The following table collects mean nearest-neighbour distance and work function for 10 films with (10-10) faces that contain phosphorus. These are calculated values, obtained with PBEsol using VASP 6.6.1.

```json
[
  {"crystal": "Ca3Ag3AsP2(10-10)", "crystal structure": "P-62m", "film": "6.0 Å", "mean nearest-neighbour distance (Å)": 2.650, "work function (eV)": 2.8},
  {"crystal": "TaNbMoP3(10-10)", "crystal structure": "–", "film": "10 Å, Mo at the surface", "mean nearest-neighbour distance (Å)": 2.451, "work function (eV)": 4.5},
  {"crystal": "Ni3Mo2P(10-10)", "crystal structure": "P6_3/mmc", "film": "8.1 Å", "mean nearest-neighbour distance (Å)": 2.372, "work function (eV)": 4.8},
  {"crystal": "Zr3PN2(10-10)", "crystal structure": "–", "film": "8 Å, P at the surface", "mean nearest-neighbour distance (Å)": 2.315, "work function (eV)": 4.9},
  {"crystal": "Ni2P(10-10)", "crystal structure": "P-62m", "film": "20.1 Å", "mean nearest-neighbour distance (Å)": 2.218, "work function (eV)": 5.0},
  {"crystal": "Ta6Nb3P2N7(10-10)", "crystal structure": "–", "film": "14 Å, P at the surface", "mean nearest-neighbour distance (Å)": 2.130, "work function (eV)": 4.9},
  {"crystal": "Ta2WPN2(10-10)", "crystal structure": "–", "film": "9 Å, P at the surface", "mean nearest-neighbour distance (Å)": 2.126, "work function (eV)": 4.9},
  {"crystal": "Al2PN(10-10)", "crystal structure": "R-3m", "film": "4.5 Å", "mean nearest-neighbour distance (Å)": 2.056, "work function (eV)": 4.4},
  {"crystal": "GaB2P3(10-10)", "crystal structure": "–", "film": "8 Å, Ga at the surface", "mean nearest-neighbour distance (Å)": 2.020, "work function (eV)": 4.5},
  {"crystal": "AlB2P3(10-10)", "crystal structure": "–", "film": "8 Å, Al at the surface", "mean nearest-neighbour distance (Å)": 2.017, "work function (eV)": 4.2}
]
```

Knowing the work function of a crystal here tells us little about its mean nearest-neighbour distance.